# Calculated density and volume per atom of crystals that contain nitrogen

Below are calculated density and volume per atom for 19 crystals that contain nitrogen. The values come from revPBE calculations run in SIESTA. Unlike the other columns, the mean atomic mass does not come from the calculations but from the formula.

| crystal | mean atomic mass (u) | density (g/cm³) | volume per atom (Å³) |
|---|---|---|---|
| Ba2N (R-3m) | 96.2 | 4.6 | 34.9 |
| WMoSiN (Pmm2) | 80.5 | 10.2 | 13.1 |
| ZrWN2 (R-3m) | 75.8 | 11.2 | 11.3 |
| InN (rock salt) | 64.4 | 7.9 | 13.5 |
| ZrTaNb2N4 (R3m) | 64.3 | 9.5 | 11.3 |
| GaIn3N4 (P-43m) | 58.8 | 6.3 | 15.5 |
| Nb2SiN (P4/mmm) | 57.0 | 6.6 | 14.3 |
| ZrN (rock salt) | 52.6 | 7.1 | 12.3 |
| ScInN2 (P3m1) | 46.9 | 5.0 | 15.6 |
| ScInN2 (P4/mmm) | 46.9 | 6.2 | 12.6 |
| Nb3N5 (Cmcm) | 43.6 | 5.5 | 13.2 |
| YScN2 (P3m1) | 40.5 | 4.2 | 15.9 |
| InPN2O (Cm) | 38.0 | 4.5 | 14.0 |
| Al3AsPN (P3m1) | 33.5 | 3.0 | 18.4 |
| VN (wurtzite) | 32.5 | 4.9 | 10.9 |
| ZnSiN2 (P3m1) | 30.4 | 4.6 | 11.0 |
| ZrSi2N4 (Pm) | 29.1 | 3.8 | 12.6 |
| Al2PN (P-4m2) | 24.7 | 2.7 | 15.3 |
| Si3N4 (I-43d) | 20.0 | 3.4 | 9.9 |

The density follows the mean atomic mass in most cases: a higher mean atomic mass, a higher density. Ba2N has a higher mean atomic mass than ZrN, 96.2 u against 52.6 u, but a lower density, 4.6 g/cm³ against 7.1 g/cm³. This runs against the trend. Volume per atom: 34.9 Å³ for Ba2N, 12.3 Å³ for ZrN. This difference is large enough that Ba2N is less dense even though its atoms are heavier. The density ranges from 2.7 g/cm³ for Al2PN to 11.2 g/cm³ for ZrWN2. Averaged over the 3 crystals that contain phosphorus, the density is 3.4 g/cm³, against 6.3 g/cm³ for the rest.

revPBE usually gives volumes slightly larger than measured, and so densities slightly too low.